**Calculated formation energy and volume per atom for crystals that contain hafnium**

We calculated the formation energy and volume per atom of 10 crystals that contain hafnium with PBE. The runs were done in GPAW 26.7.0. The table below collects the results. The mean atomic mass column requires no calculation. The formula alone determines it.

| crystal | formation energy (eV/atom) | mean atomic mass (u) | volume per atom (Å³) |
|---|---|---|---|
| Zr2HfGeO8 (P1) | −2.9570 | 46.80 | 11.510 |
| ZrHf2SnO8 (I-42m) | −2.9410 | 57.91 | 11.518 |
| Hf3SnO8 (P-4m2) | −2.9281 | 65.18 | 11.493 |
| Hf3P2SeS2 (Amm2) | −1.0581 | 92.56 | 19.973 |
| Hf3InN4 (Pm-3m) | −1.0531 | 88.29 | 12.216 |
| Hf2TaC3 (Immm) | −0.9081 | 95.66 | 12.102 |
| HfTa2NbV2C4 (Pc) | −0.5740 | 78.32 | 12.358 |
| HfTaGaCo3 (P-6m2) | −0.3463 | 100.99 | 13.781 |
| HfTa2NbGa2Co6 (P3m1) | −0.3049 | 93.86 | 13.569 |
| HfTaV4 (R-3m) | −0.0338 | 93.87 | 15.810 |

The volume per atom reaches its maximum of 19.973 Å³ for Hf3P2SeS2. Its minimum, 11.493 Å³, belongs to Hf3SnO8. Crystals with a higher formation energy tend to have a larger volume per atom. The trend is not strict. Compare HfTa2NbV2C4 with Hf3P2SeS2. The formation energy is higher for HfTa2NbV2C4 (−0.5740 eV/atom against −1.0581 eV/atom). The volume per atom is smaller for HfTa2NbV2C4 (12.358 Å³ against 19.973 Å³). Averaged over the 3 crystals that contain oxygen, the volume per atom is 11.507 Å³. The other crystals give a mean of 14.258 Å³. Consider Hf3P2SeS2 and Hf3InN4. Their formation energies are close (−1.0581 eV/atom and −1.0531 eV/atom). Their volumes per atom are clearly different (19.973 Å³ and 12.216 Å³). The volumes here come from PBE, which usually overestimates them slightly. As a result, densities are slightly underestimated.